Crystals with the zinc-blende structure: transverse speed of sound, lattice parameter a, bulk modulus and Poisson's ratio

Using SevenNet and the SevenNet-l3i5+D3(BJ) method, we computed the transverse speed of sound, lattice parameter a, bulk modulus and Poisson's ratio for 6 crystals with the zinc-blende structure, and the table gathers them in one place.

| crystal | transverse speed of sound (km/s) | a (Å) | bulk modulus (GPa) | Poisson's ratio |
|---|---|---|---|---|
| SiC | 6.21 | 4.35 | 208 | 0.25 |
| ZnO | 2.58 | 4.60 | 142 | 0.38 |
| BAs | 3.34 | 4.77 | 130 | 0.30 |
| AlAs | 2.83 | 5.67 | 73 | 0.32 |
| GaAs | 2.29 | 5.68 | 66 | 0.32 |
| InAs | 1.92 | 6.12 | 55 | 0.34 |

Of all the crystals in the table, InAs has the largest lattice parameter a, at 6.12 Å, and SiC has the smallest, at 4.35 Å. The crystal that ranks first by bulk modulus ranks last by lattice parameter a, and so on through the whole table. Consider BAs 4.77 Å, AlAs 5.67 Å, GaAs 5.68 Å, InAs 6.12 Å. As one element is replaced by the next heavier member of its group, the lattice parameter a increases each time.